# Mean nearest-neighbour distance and formation energy of crystals that contain calcium

The table lists mean nearest-neighbour distance and formation energy for 10 crystals that contain calcium, calculated with SevenNet-0 in SevenNet 0.13.0. Unlike the other columns, mean atomic mass needs no calculation beyond the formula.

| crystal | mean nearest-neighbour distance (Å) | mean atomic mass (u) | formation energy (eV/atom) |
|---|---|---|---|
| CaMgO2 (Imma) | 2.250 | 24 | -2.7448 |
| CaTiO2F2 (R3m) | 2.082 | 26 | -3.2413 |
| CaAl2SnO6 (R32) | 1.953 | 31 | -2.5155 |
| CaZrO3 (Pnma) | 2.167 | 36 | -3.2835 |
| CaAgO2 (Cmme) | 2.233 | 45 | -1.5683 |
| BaCa3O (Pm-3m) | 2.854 | 55 | -0.9430 |
| Ca2SbF (P4/mmm) | 2.653 | 55 | -2.0514 |
| SrCa (P4/mmm) | 4.080 | 64 | 0.0154 |
| CaTe2 (Pa-3) | 2.924 | 98 | -1.0342 |
| Ba2SrCaLi4Bi4 (C2/m) | 3.063 | 106 | -0.8452 |

The mean nearest-neighbour distance and the formation energy tend to rise together: a larger mean nearest-neighbour distance mostly comes with a higher formation energy. The trend fails for CaZrO3 against CaAl2SnO6. Mean nearest-neighbour distance: 2.167 Å and 1.953 Å. Formation energy: -3.2835 eV/atom and -2.5155 eV/atom. So CaZrO3 has the larger mean nearest-neighbour distance, yet its formation energy is lower. The 6 crystals that contain oxygen have a mean formation energy of -2.3827 eV/atom, the others one of -0.9788 eV/atom.